Here are 6 crystals that contain silver. For each one the table gives the volume per atom, Poisson's ratio and Debye temperature. These are calculated values, from PET-OMAD-S+D3(BJ) runs in UPET.

| crystal | volume per atom (Å³) | Poisson's ratio | elastic Debye temperature (K) |
|---|---|---|---|
| InAgW2O8 (P2) | 12.131 | 0.3561 | 337.77 |
| Mg2AlAgS4 (I-42m) | 20.954 | 0.3712 | 301.91 |
| GaAg2BTeSe3 (P1) | 21.501 | 0.3425 | 218.48 |
| CaMgAlAgS4 (I-4) | 22.532 | 0.4229 | 217.45 |
| BaAg2S2 (P-3m1) | 21.922 | 0.3739 | 205.59 |
| CsRbAgSbCl6 (F-43m) | 28.215 | 0.3438 | 188.81 |

Crystals with a larger volume per atom tend to have a lower Debye temperature. The rule is not strict. CaMgAlAgS4 is an exception. Its volume per atom is larger than that of BaAg2S2 (22.532 Å³ against 21.922 Å³). Yet its Debye temperature is higher: 217.45 K against 205.59 K. Calculations like these do not tell us whether every crystal here can be made. Some exist only on paper.